### Computed distance to the site's neighbours, change in volume per atom and density of states near the Fermi level, point defects in crystals that contain tantalum

Below are distance to the site's neighbours, change in volume per atom and density of states near the Fermi level of 8 point defects in crystals that contain tantalum. All values come from LDA calculations run in the unnamed plane-wave code.

```json
[
  {"crystal": "TiTa3C3", "crystal structure": "R3m", "defect": "8.33% P", "mean distance to neighbours (Å)": 2.314, "change in volume (%)": 2.90, "DOS within 0.4 eV of the Fermi level (states/eV per atom)": 0.43},
  {"crystal": "Hf3TaNb2N6", "crystal structure": "P3m1", "defect": "5.56% S", "mean distance to neighbours (Å)": 2.366, "change in volume (%)": 2.44, "DOS within 0.4 eV of the Fermi level (states/eV per atom)": 0.31},
  {"crystal": "TaAl3", "crystal structure": "I4/mmm", "defect": "11.1% Zr", "mean distance to neighbours (Å)": 2.818, "change in volume (%)": 1.09, "DOS within 0.4 eV of the Fermi level (states/eV per atom)": 0.20},
  {"crystal": "Mg2TaPt3", "crystal structure": "P4/mmm", "defect": "Cd-doped, cell of 24 atoms", "mean distance to neighbours (Å)": 2.806, "change in volume (%)": 0.86, "DOS within 0.4 eV of the Fermi level (states/eV per atom)": 0.41},
  {"crystal": "TaRe", "crystal structure": "Cmmm", "defect": "Hf-doped, cell of 32 atoms", "mean distance to neighbours (Å)": 2.752, "change in volume (%)": 0.35, "DOS within 0.4 eV of the Fermi level (states/eV per atom)": 0.53},
  {"crystal": "Ta2Si", "crystal structure": "Ibam", "defect": "Ge-doped, −1% biaxial strain in the (100) plane, cell of 24 atoms", "mean distance to neighbours (Å)": 2.600, "change in volume (%)": 0.30, "DOS within 0.4 eV of the Fermi level (states/eV per atom)": 0.59},
  {"crystal": "YTaC2", "crystal structure": "R-3m", "defect": "Nb-doped, cell of 28 atoms", "mean distance to neighbours (Å)": 2.234, "change in volume (%)": 0.08, "DOS within 0.4 eV of the Fermi level (states/eV per atom)": 0.18},
  {"crystal": "TiTaNbC3", "crystal structure": "P3m1", "defect": "V-doped, cell of 24 atoms", "mean distance to neighbours (Å)": 2.138, "change in volume (%)": -1.60, "DOS within 0.4 eV of the Fermi level (states/eV per atom)": 0.35}
]
```

This table shows no consistent relation between the distance to the site's neighbours and the density of states near the Fermi level.